### Calculated elastic constant C12 and elastic constant C44 of crystals of space group I4/mmm

Listed below are 16 crystals of space group I4/mmm together with their elastic constant C12 and elastic constant C44. All values were calculated with PBEsol using VASP.

| crystal | C12 (GPa) | C44 (GPa) |
|---|---|---|
| Ca2As | 13.3 | 30 |
| GaIn2N3 | 74.5 | 133 |
| Mg3Pb2As2O2 | 65.4 | 42 |
| Hf2NbC3 | 173.8 | 187 |
| Al4CuW | 97.5 | 81 |
| Y2AlN3 | 66.2 | 123 |
| K5Sr2As3 | 16.4 | 12 |
| K2MgH4 | 13.6 | 15 |
| Li3Ag | 20.1 | 23 |
| Li2NiH4 | 4.4 | 7 |
| K2Na2Br2O | 2.2 | 8 |
| Zn2CdBr4F2 | 23.4 | 8 |
| YAu2 | 99.8 | 39 |
| Cs5Sr2Sb3 | 10.8 | 8 |
| Nb2VCN2 | 271.1 | 115 |
| BaCu2S2 | 31.3 | 31 |

In general, the elastic constant C12 is higher where the elastic constant C44 is higher. This does not hold for every pair. Ca2As has a higher elastic constant C44 than Zn2CdBr4F2 (30 GPa against 8 GPa), but a lower elastic constant C12 (13.3 GPa against 23.4 GPa). It should be kept in mind that some of these crystals exist only on paper. Calculations of this kind do not establish whether they can be made.